**Table of formation energy, density and mean nearest-neighbour distance for crystals that contain tin**

The table below lists the formation energy, density and mean nearest-neighbour distance of 10 crystals that contain tin, calculated with PBEsol in GPAW 26.7.0. The calculations do not produce the mean atomic mass, which is determined by the formula of each crystal.

<table>
<tr><th>crystal</th><th>formation energy (eV/atom)</th><th>density (g/cm³)</th><th>mean nearest-neighbour distance (Å)</th><th>mean atomic mass (u)</th></tr>
<tr><td>TiSnBr6 (Fm-3m)</td><td>-1.055</td><td>3.437</td><td>2.547</td><td>81</td></tr>
<tr><td>SnO2 (Imma)</td><td>-1.462</td><td>3.878</td><td>1.967</td><td>50</td></tr>
<tr><td>GeSnS2 (R-3m)</td><td>-0.369</td><td>5.002</td><td>2.734</td><td>64</td></tr>
<tr><td>Si3Ge2Sn2Pb (Fmm2)</td><td>0.164</td><td>5.348</td><td>2.485</td><td>84</td></tr>
<tr><td>Cu2HgSnS4 (I-4)</td><td>-0.347</td><td>5.688</td><td>2.334</td><td>72</td></tr>
<tr><td>GeSnTe4 (I-4)</td><td>-0.002</td><td>5.782</td><td>2.637</td><td>117</td></tr>
<tr><td>Ge2Sn3Pb (Imm2)</td><td>0.102</td><td>6.249</td><td>2.693</td><td>118</td></tr>
<tr><td>Ge3Sn4 (C2/m)</td><td>0.136</td><td>6.829</td><td>2.880</td><td>99</td></tr>
<tr><td>InSn (Fd-3m)</td><td>0.002</td><td>7.529</td><td>3.315</td><td>117</td></tr>
<tr><td>TaNb3Ge4Sn2Sb2 (I4mm)</td><td>-0.345</td><td>9.136</td><td>2.733</td><td>103</td></tr>
</table>

The highest density in the table belongs to TaNb3Ge4Sn2Sb2, at 9.136 g/cm³, and the lowest to TiSnBr6, at 3.437 g/cm³. The density and the mean atomic mass broadly move together: crystals with a higher density mostly show a higher mean atomic mass. For TaNb3Ge4Sn2Sb2 and Ge2Sn3Pb the pattern is reversed: TaNb3Ge4Sn2Sb2 has the higher density (9.136 g/cm³ vs 6.249 g/cm³) but the lower mean atomic mass (103 u vs 118 u). Density is the mean atomic mass divided by the volume per atom, so Ge2Sn3Pb can be less dense than TaNb3Ge4Sn2Sb2 despite its heavier atoms. Each atom of Ge2Sn3Pb occupies 31.4 Å³, compared with 18.6 Å³ for TaNb3Ge4Sn2Sb2. A near-identical density, 5.688 g/cm³ for Cu2HgSnS4 and 5.782 g/cm³ for GeSnTe4, does not bring a similar mean atomic mass. The values are 72 u and 117 u.